### Calculated effective electron mass, elastic constant C12 and minimum optical phonon frequency for crystals of space group P4/mmm

Below are effective electron mass, elastic constant C12 and minimum optical phonon frequency of 6 crystals of space group P4/mmm. All values were calculated in VASP with PBEsol.

```
crystal    electron mass (mₑ)  C12 (GPa)  min. optical phonon at Γ (cm⁻¹)
ZrPbSeO2                0.129      109.3                             −194
NaLaHf2O6               0.583       67.5                              −70
CsRbF2                  0.418       40.1                              −33
Na4BN2Cl                0.652       16.3                               90
K4SrSe2I2               0.345       15.1                              −63
Rb2PdBr4                0.836        3.9                               55
```

The minimum optical phonon frequency ranges from −194 cm⁻¹ for ZrPbSeO2 to 90 cm⁻¹ for Na4BN2Cl. Where the effective electron mass is larger, the minimum optical phonon frequency is mostly higher as well. The trend does not hold for NaLaHf2O6 and CsRbF2. NaLaHf2O6 has the larger effective electron mass, 0.583 mₑ against 0.418 mₑ, but its minimum optical phonon frequency is lower, −70 cm⁻¹ against −33 cm⁻¹. Negative frequencies in this table denote imaginary frequencies. They indicate that the structure is not stable in this form.